# Crystals of three elements: mean nearest-neighbour distance and density

We ran PBEsol calculations in VASP for 13 crystals of three elements. The table shows the resulting mean nearest-neighbour distance and density. Note on the mass column: these values come from the formulas, not from the calculations.

```
crystal   structure  mean nearest-neighbour distance (Å)  density (g/cm³)  mean atomic mass (u)
Zr2TiOs3      P-3m1                               2.7297            13.64                 133.5
HfNiGe         Pnma                               2.4910            11.53                 103.3
TaMnFe4      P6_3mc                               2.4235            10.73                  76.5
ScIrSb        P-62m                               2.7222            10.66                 119.6
V2RuMo      Heusler                               2.5991             9.18                  74.7
Pb2TeSe        C2/m                               3.1031             8.37                 155.2
YTaO4          Cmmm                               2.0223             7.03                  55.6
Mg6HgO7      I4/mmm                               2.0843             5.23                  32.7
ZnBe3Se4       P3m1                               2.2489             4.64                  51.0
K2HgF4       I4/mmm                               2.3189             4.31                  50.7
KBiF6      P4_2/mcm                               2.0905             4.21                  45.3
Li2MoF6    P4_2/mnm                               1.9689             3.72                  24.9
Ca2AsI         P3m1                               2.9468             3.51                  70.5
```

Of all entries, Pb2TeSe has the largest mean nearest-neighbour distance, 3.1031 Å. Li2MoF6 has the smallest one, 1.9689 Å. On the whole, the mean atomic mass is higher in crystals whose mean nearest-neighbour distance is larger. Ca2AsI breaks the pattern when set beside HfNiGe. Its mean nearest-neighbour distance is larger (2.9468 Å against 2.4910 Å). Its mean atomic mass, however, is lower (70.5 u against 103.3 u).